We used MACE 0.3.16 with MACE-MPA-0 to calculate the density, mean nearest-neighbour distance and formation energy of 13 crystals of four elements. The table shows what came out. The mean atomic mass column is simply worked out from each formula.

<table>
<tr><th>crystal</th><th>structure</th><th>density (g/cm³)</th><th>mean nearest-neighbour distance (Å)</th><th>mean atomic mass (u)</th><th>formation energy (eV/atom)</th></tr>
<tr><td>ScInHgC2</td><td>P-4m2</td><td>7.169</td><td>2.4267</td><td>77</td><td>0.9000</td></tr>
<tr><td>Si6Ge7Pb2C</td><td>P3m1</td><td>5.090</td><td>2.3740</td><td>69</td><td>0.2811</td></tr>
<tr><td>MnCdPI</td><td>P3m1</td><td>5.540</td><td>2.6398</td><td>81</td><td>-0.1235</td></tr>
<tr><td>CoAg2SnS4</td><td>I-42m</td><td>4.762</td><td>2.3621</td><td>65</td><td>-0.2133</td></tr>
<tr><td>CaCoNiSb2</td><td>I-4m2</td><td>6.583</td><td>2.6673</td><td>80</td><td>-0.3692</td></tr>
<tr><td>BaCaAl2Ga6</td><td>C222</td><td>4.929</td><td>2.7723</td><td>65</td><td>-0.3739</td></tr>
<tr><td>Ba8Bi2AsP</td><td>Amm2</td><td>5.409</td><td>3.4522</td><td>135</td><td>-0.7545</td></tr>
<tr><td>TiCrCN</td><td>R3m</td><td>5.972</td><td>2.0155</td><td>31</td><td>-0.7754</td></tr>
<tr><td>Mg5HgSe5S</td><td>Cm</td><td>3.817</td><td>2.5750</td><td>62</td><td>-1.1016</td></tr>
<tr><td>Mg2ZnCdO4</td><td>Imm2</td><td>5.513</td><td>2.1139</td><td>36</td><td>-1.9916</td></tr>
<tr><td>LaGa3B4O12</td><td>R32</td><td>4.738</td><td>1.5207</td><td>29</td><td>-2.5287</td></tr>
<tr><td>CaTi2ZnO6</td><td>P4/mmm</td><td>4.274</td><td>2.0902</td><td>30</td><td>-2.6254</td></tr>
<tr><td>LiHf2InO6</td><td>Pmm2</td><td>6.527</td><td>2.0124</td><td>57</td><td>-2.7664</td></tr>
</table>

- When we compare the formation energy with the mean atomic mass, we see that a higher formation energy usually comes with a higher mean atomic mass.
- One case that goes against this is Si6Ge7Pb2C compared with Ba8Bi2AsP. With a formation energy of 0.2811 eV/atom against -0.7545 eV/atom, Si6Ge7Pb2C has the higher formation energy, but its mean atomic mass of 69 u is lower than the 135 u of Ba8Bi2AsP.
- The same thing happens with ScInHgC2 and MnCdPI. Even though ScInHgC2 has the higher formation energy, at 0.9000 eV/atom versus -0.1235 eV/atom, its mean atomic mass is lower: 77 u for ScInHgC2 and 81 u for MnCdPI.
- The formation energy ranges from -2.7664 eV/atom for LiHf2InO6 up to 0.9000 eV/atom for ScInHgC2.

These results do not tell us if all the crystals can be made in practice. Some of them have only been described on paper.